My calculations with SevenNet-0 in SevenNet 0.13.0 gave the Poisson's ratio and elastic constant C12 of the 12 crystals that contain sulfur shown in the table.

<table>
<tr><th>crystal</th><th>structure</th><th>Poisson's ratio</th><th>C12 (GPa)</th></tr>
<tr><td>Nd2CuS4</td><td>I4/mmm</td><td>0.38</td><td>53</td></tr>
<tr><td>In2TeS</td><td>R-3m</td><td>0.45</td><td>52</td></tr>
<tr><td>GeSn3TeS7</td><td>R3m</td><td>0.29</td><td>21</td></tr>
<tr><td>K2Al2SO3</td><td>R-3m</td><td>0.33</td><td>57</td></tr>
<tr><td>La2CuS4</td><td>I4/mmm</td><td>0.36</td><td>50</td></tr>
<tr><td>MgZn6CdS8</td><td>P-42m</td><td>0.32</td><td>55</td></tr>
<tr><td>AlGaCdS4</td><td>I-4</td><td>0.27</td><td>23</td></tr>
<tr><td>Ce2TeS2</td><td>P-3m1</td><td>0.32</td><td>48</td></tr>
<tr><td>Cr2NiS4</td><td>spinel</td><td>0.35</td><td>71</td></tr>
<tr><td>SnPb2S3</td><td>P-3m1</td><td>0.31</td><td>32</td></tr>
<tr><td>CdPbSeS</td><td>R3m</td><td>0.37</td><td>51</td></tr>
<tr><td>Li2ZnSnS4</td><td>I-4</td><td>0.30</td><td>26</td></tr>
</table>

As far as I can see, the Poisson's ratio tends to be higher where the elastic constant C12 is higher, with some exceptions. An example that breaks the pattern is Cr2NiS4 compared with In2TeS. Its elastic constant C12 (71 GPa) is higher than that of In2TeS (52 GPa), and still its Poisson's ratio (0.35) is lower than the 0.45 of In2TeS. At the top of the range for Poisson's ratio is In2TeS with 0.45, and at the bottom is AlGaCdS4 with 0.27. If I only take the 3 crystals that contain tin, the mean Poisson's ratio is 0.30. The other crystals give a mean of 0.35.